Using CP2K and PBEsol, we calculated the effective electron mass and band gap of 10 crystals that contain scandium, and the table that follows lists them for each crystal. All calculations start from structures that were relaxed with r2SCAN in a previous step.

\begin{tabular}{lrrr}
\hline
crystal & structure & electron mass (mₑ) & band gap (eV) \\
\hline
LaScGa2O6 & I-42m & 1.424 & 3.113 \\
Sc2O3 & Pbcn & 1.380 & 3.529 \\
Lu2ScAlO6 & I4/m & 0.909 & 3.551 \\
LaMgScO4 & P4/nmm & 0.635 & 2.041 \\
LuYSc2O6 & Imm2 & 0.554 & 3.314 \\
Sc5GaN6 & Amm2 & 0.476 & 0.697 \\
Ca2ScNbO6 & P4/mmm & 0.407 & 1.350 \\
LiScPb2O6 & P-31m & 0.297 & 1.494 \\
ScAlGa2N4 & Pm & 0.269 & 2.662 \\
ScZn3InO6 & R3m & 0.249 & 0.996 \\
\hline
\end{tabular}

As a rule, though not without exceptions, the crystals whose effective electron mass is larger are also those whose band gap is larger. Not every pair follows the trend. Compare Sc5GaN6 and ScAlGa2N4: the effective electron mass is 0.476 mₑ for Sc5GaN6 and 0.269 mₑ for ScAlGa2N4, while the band gap is 0.697 eV and 2.662 eV, so here the band gap is smaller for the crystal whose effective electron mass is larger. As for the band gap, the two ends of the range are marked by Lu2ScAlO6 with 3.551 eV and by Sc5GaN6 with 0.697 eV.

As is usual for PBEsol, the calculated band gaps tend to be smaller than the measured ones. Whether all of these crystals can be made is not something these calculations reveal, and some exist only on paper.